The table that follows reports the electron affinity, band gap and ionisation energy of 16 films that contain lead, each calculated with PBE in CP2K. The crystal structures used here had been relaxed beforehand with a different method, PBEsol.

```
crystal            crystal structure                     film  electron affinity (eV)  band gap (eV)  ionisation energy (eV)
PbI2(001)                     rutile                    9.5 Å                    3.85           2.18                   6.026
CdPbSe2(100)                  Pmn2_1                    8.1 Å                    3.95           1.23                   5.178
BaSnPbO4(001)                      –  13 Å, Pb at the surface                    2.74           2.31                   5.053
SnPbSeS(11-20)                  P3m1                    6.2 Å                    4.12           0.73                   4.856
Pb5SeS4(11-20)                  R-3m                    4.2 Å                    3.04           1.67                   4.711
PbS2(100)                     I4/mcm                   12.1 Å                    4.39           0.30                   4.687
Pb5TeSe2S2(11-20)               R-3m                    8.6 Å                    3.53           1.13                   4.652
Sn2Pb3Te4Se(100)                I4mm                    8.9 Å                    4.06           0.45                   4.512
Pb5TeSe4(100)                   C2/m                   12.6 Å                    3.83           0.69                   4.511
Pb3TeSeS(11-20)                 P3m1                    6.5 Å                    3.93           0.54                   4.469
Pb4TeSe2S(110)                  P4mm                   15.4 Å                    3.96           0.38                   4.340
Pb2SeS(10-10)                   R-3m                    3.7 Å                    3.71           0.59                   4.296
Pb6TeSe2S3(100)                 C2/m                   19.2 Å                    4.00           0.25                   4.252
Pb5Te4Se(110)                 I4/mmm                    9.6 Å                    3.62           0.57                   4.186
CdPb3Te4(100)                   C2/m                   14.6 Å                    3.30           0.81                   4.114
Sn4PbSe5(110)                 I4/mmm                    9.0 Å                    3.82           0.22                   4.036
```

The band gap ranges from 0.22 eV for Sn4PbSe5(110) up to 2.31 eV for BaSnPbO4(001). As a rule, though not without exceptions, a larger band gap goes along with a higher ionisation energy in this set.

Compare CdPb3Te4(100) with PbS2(100). The band gap is larger for CdPb3Te4(100) (0.81 eV against 0.30 eV), but the ionisation energy of CdPb3Te4(100) is lower (4.114 eV against 4.687 eV). The 12 crystals that contain selenium have a mean band gap of 0.70 eV, while the others average 1.40 eV.